Listed are 14 crystals that contain caesium. For each, effective hole mass and mean nearest-neighbour distance were calculated with r2SCAN, using VASP.

| crystal | structure | hole mass (mₑ) | mean nearest-neighbour distance (Å) |
|---|---|---|---|
| Cs2SrV4O12 | P4/mmm | 2.829 | 1.90 |
| CsNb2BiO7 | P4/mmm | 1.071 | 2.11 |
| Cs2MnF6 | Fm-3m | 4.982 | 2.12 |
| Cs3RbGa4S8 | C2 | 2.085 | 2.62 |
| Cs2AgAuBr3Cl3 | Fmm2 | 0.322 | 2.68 |
| CsGeBrCl2 | Cm | 0.216 | 2.70 |
| Cs2AgAuBr6 | I4/mmm | 0.312 | 2.77 |
| CsRbAgSbCl6 | F-43m | 0.395 | 2.87 |
| CsScSe2 | R-3m | 0.429 | 2.96 |
| CsKGe2I6 | R3m | 0.187 | 2.99 |
| CsGeBr3 | cubic perovskite | 0.068 | 2.99 |
| CsLuSe2 | R-3m | 0.438 | 3.03 |
| CsSnI2Br | Pmmm | 0.311 | 3.27 |
| CsSnI3 | P4/mbm | 0.080 | 3.31 |

Mean nearest-neighbour distance: maximum 3.31 Å for CsSnI3, minimum 1.90 Å for Cs2SrV4O12. In most cases, the larger the mean nearest-neighbour distance, the smaller the effective hole mass. One exception: mean nearest-neighbour distance is 3.03 Å for CsLuSe2 and 2.70 Å for CsGeBrCl2, while effective hole mass is 0.438 mₑ for CsLuSe2 and 0.216 mₑ for CsGeBrCl2, so the effective hole mass of CsLuSe2 is larger despite its larger mean nearest-neighbour distance. With mean nearest-neighbour distance values of 2.11 Å and 2.12 Å, CsNb2BiO7 and Cs2MnF6 are close in mean nearest-neighbour distance. Their effective hole mass differs clearly: 1.071 mₑ against 4.982 mₑ.